Calculated Fermi velocity and density of states near the Fermi level of crystals that contain cobalt

Calculated values of Fermi velocity and density of states near the Fermi level for 10 crystals that contain cobalt follow. Method: PBE. Program: FLEUR MaX-R8.1. The structures used here are those relaxed with PBEsol. Mean atomic mass is derived from composition and is not a calculated result.

\begin{tabular}{lrrr}
\hline
crystal & mean Fermi velocity (×10⁵ m/s) & DOS within 0.2 eV of the Fermi level (states/eV per atom) & mean atomic mass (u) \\
\hline
Al3Co (R-3m) & 5.103 & 0.5 & 35 \\
Co2P (antifluorite) & 5.040 & 0.5 & 50 \\
CoIrSi2 (P4/mmm) & 3.528 & 0.7 & 77 \\
CrBe2Co (Heusler) & 3.487 & 0.9 & 32 \\
NbAlCoNi (Pmmm) & 3.407 & 0.8 & 59 \\
TaCo2Ir (P4/mmm) & 3.184 & 0.8 & 123 \\
CoPd2Pt (P2/m) & 2.783 & 1.3 & 117 \\
CoNi2Ru (P-6m2) & 2.525 & 1.4 & 69 \\
TiAlCo (I4mm) & 2.312 & 0.9 & 45 \\
Ti2CoCu (P4mm) & 2.093 & 1.0 & 55 \\
\hline
\end{tabular}

- The highest Fermi velocity belongs to Al3Co (5.103 ×10⁵ m/s), the lowest Fermi velocity to Ti2CoCu (2.093 ×10⁵ m/s).
- Crystals with a higher density of states near the Fermi level mostly have a lower Fermi velocity.
- Against this, CrBe2Co has a higher density of states near the Fermi level than TaCo2Ir (0.9 states/eV per atom against 0.8 states/eV per atom) but a higher Fermi velocity (3.487 ×10⁵ m/s against 3.184 ×10⁵ m/s).
- The same reversal holds for CoPd2Pt relative to TiAlCo: a higher density of states near the Fermi level (1.3 states/eV per atom against 0.9 states/eV per atom) together with a higher Fermi velocity (2.783 ×10⁵ m/s against 2.312 ×10⁵ m/s).